The table below holds the electron affinity and minimum direct gap of 13 films with (11-20) faces. All values were calculated with HSE06@PBE in GPAW 26.7.0. The geometries come from an earlier relaxation with LDA.

| crystal | crystal structure | film | electron affinity (eV) | minimum direct gap (eV) |
|---|---|---|---|---|
| ZnSiN2(11-20) | R3m | 6.1 Å | 3.720 | 2.9 |
| SiGe3(11-20) | R3m | 5.9 Å, H-capped | 2.874 | 2.1 |
| ZnCdSe2(11-20) | P3m1 | 4.1 Å | 3.202 | 3.4 |
| ZnTe(11-20) | wurtzite | 8.5 Å | 2.769 | 3.1 |
| K2ICl(11-20) | R-3m | 6.8 Å | 1.428 | 4.6 |
| NaCNO(11-20) | R3m | 5.2 Å | 1.210 | 5.7 |
| GaInN2(11-20) | P3m1 | 8.3 Å | 4.287 | 1.8 |
| NaYAsBr(11-20) | R3m | 8.2 Å | 2.282 | 2.4 |
| Pb2SeS(11-20) | R3m | 8.4 Å | 3.278 | 1.7 |
| In3AsP2(11-20) | P3m1 | 4.2 Å | 3.335 | 2.4 |
| CsICl2(11-20) | R-3m | 12.0 Å | 3.180 | 3.5 |
| MgZnO2(11-20) | R-3m | 8.9 Å | 3.236 | 3.0 |
| Ga2AsP(11-20) | R3m | 9.7 Å | 4.065 | 1.9 |

No crystal in the table exceeds the electron affinity of GaInN2(11-20) (4.287 eV), and none falls below that of NaCNO(11-20) (1.210 eV). The minimum direct gap and the electron affinity tend to move in opposite directions across the table. An exception is ZnCdSe2(11-20): its minimum direct gap is larger than that of NaYAsBr(11-20) (3.4 eV against 2.4 eV), yet its electron affinity is larger (3.202 eV against 2.282 eV).